The table below lists the elastic constant C44, formation energy and lattice parameter a of 12 crystals with the Heusler structure, calculated with PET-OMat-S in UPET.

| crystal | C44 (GPa) | formation energy (eV/atom) | a (Å) |
|---|---|---|---|
| Ca2HgSb | 16.4 | −0.7281 | 7.672 |
| TiAl2Ni | 40.0 | −0.3323 | 6.095 |
| CrCo2Si | 141.3 | −0.3049 | 5.638 |
| MgZn2Au | 53.9 | −0.2306 | 6.383 |
| ZrFe2Sn | 94.4 | −0.2243 | 6.240 |
| ZnNi2Cu | 119.9 | −0.1176 | 5.703 |
| Ni2CuW | 122.5 | 0.1066 | 5.812 |
| NiAg2Sn | 44.7 | 0.1543 | 6.521 |
| Cr2CoRh | 123.9 | 0.1593 | 5.890 |
| Co2AgSn | 90.4 | 0.2047 | 6.143 |
| CdCu2Pb | 6.8 | 0.2316 | 6.683 |
| Ni2RuPb | 68.8 | 0.4312 | 6.152 |

Values of the formation energy extend from 0.4312 eV/atom in the case of Ni2RuPb to −0.7281 eV/atom in the case of Ca2HgSb. For the crystals listed, the lattice parameter a varies without any clear dependence on the formation energy.